### Band gaps for crystals of two elements

This table holds band gaps of 9 crystals of two elements. None of it is measured. I calculated everything with B3PW91 in PySCF 2.15.1. I relaxed all crystal structures with r2SCAN before these calculations. Unlike the other columns, the mean atomic mass needs no calculation. The formula gives it.

```json
[
  {"crystal": "SnTe", "structure": "rock salt", "mean atomic mass (u)": 123, "band gap (eV)": 0.31},
  {"crystal": "PbSe", "structure": "rock salt", "mean atomic mass (u)": 143, "band gap (eV)": 1.13},
  {"crystal": "BaTe", "structure": "rock salt", "mean atomic mass (u)": 132, "band gap (eV)": 2.55},
  {"crystal": "TlCl", "structure": "CsCl type", "mean atomic mass (u)": 120, "band gap (eV)": 3.20},
  {"crystal": "BaSe", "structure": "rock salt", "mean atomic mass (u)": 108, "band gap (eV)": 3.32},
  {"crystal": "BaS", "structure": "rock salt", "mean atomic mass (u)": 85, "band gap (eV)": 3.64},
  {"crystal": "KI", "structure": "rock salt", "mean atomic mass (u)": 83, "band gap (eV)": 5.33},
  {"crystal": "KBr", "structure": "rock salt", "mean atomic mass (u)": 60, "band gap (eV)": 5.95},
  {"crystal": "KCl", "structure": "CsCl type", "mean atomic mass (u)": 37, "band gap (eV)": 6.82}
]
```

Of all entries, KCl has the largest band gap (6.82 eV) and SnTe the smallest (0.31 eV). Where the mean atomic mass is higher, the band gap is mostly smaller. PbSe and SnTe go against this. PbSe has the higher mean atomic mass (143 u against 123 u), yet its band gap is larger: 1.13 eV against 0.31 eV. Along the group series BaS 3.64 eV, BaSe 3.32 eV, BaTe 2.55 eV, the band gap falls without a break. Crystals that contain potassium (3 of them) show a mean band gap of 6.03 eV. The others show 2.36 eV.